**Computed mean nearest-neighbour distance and density for crystals that contain lanthanum**

Computed with PET-OMat-S+D3(BJ) (UPET): mean nearest-neighbour distance and density for 8 crystals that contain lanthanum. The mean atomic mass needs no calculation, just the formula.

```json
[
  {"crystal": "Cs3La3Si2Br4", "structure": "Cc", "mean atomic mass (u)": 99.27, "mean nearest-neighbour distance (Å)": 3.12, "density (g/cm³)": 4.1},
  {"crystal": "Na2LaLuS4", "structure": "C2/m", "mean atomic mass (u)": 61.01, "mean nearest-neighbour distance (Å)": 2.75, "density (g/cm³)": 4.5},
  {"crystal": "La2Se2S", "structure": "P-6m2", "mean atomic mass (u)": 93.56, "mean nearest-neighbour distance (Å)": 2.89, "density (g/cm³)": 4.6},
  {"crystal": "LaNbN2Cl2", "structure": "R3m", "mean atomic mass (u)": 55.12, "mean nearest-neighbour distance (Å)": 2.33, "density (g/cm³)": 4.8},
  {"crystal": "LaScO3", "structure": "Pnma", "mean atomic mass (u)": 46.37, "mean nearest-neighbour distance (Å)": 2.16, "density (g/cm³)": 5.8},
  {"crystal": "LaYO3", "structure": "P3m1", "mean atomic mass (u)": 55.16, "mean nearest-neighbour distance (Å)": 2.32, "density (g/cm³)": 6.2},
  {"crystal": "LaLuAl2O6", "structure": "P-3m1", "mean atomic mass (u)": 46.38, "mean nearest-neighbour distance (Å)": 1.94, "density (g/cm³)": 6.3},
  {"crystal": "Ba2LaRuO6", "structure": "R-3", "mean atomic mass (u)": 61.06, "mean nearest-neighbour distance (Å)": 2.17, "density (g/cm³)": 6.4}
]
```

- Crystals with a larger mean nearest-neighbour distance mostly have a lower density.
- La2Se2S and Na2LaLuS4 go against this: La2Se2S has the larger mean nearest-neighbour distance (2.89 Å vs 2.75 Å), yet its density is higher (4.6 g/cm³ vs 4.5 g/cm³).
- With almost equal mean nearest-neighbour distance (2.33 Å and 2.32 Å), LaNbN2Cl2 and LaYO3 still differ clearly in density (4.8 g/cm³ and 6.2 g/cm³).
- The mean nearest-neighbour distance ranges from 1.94 Å for LaLuAl2O6 to 3.12 Å for Cs3La3Si2Br4.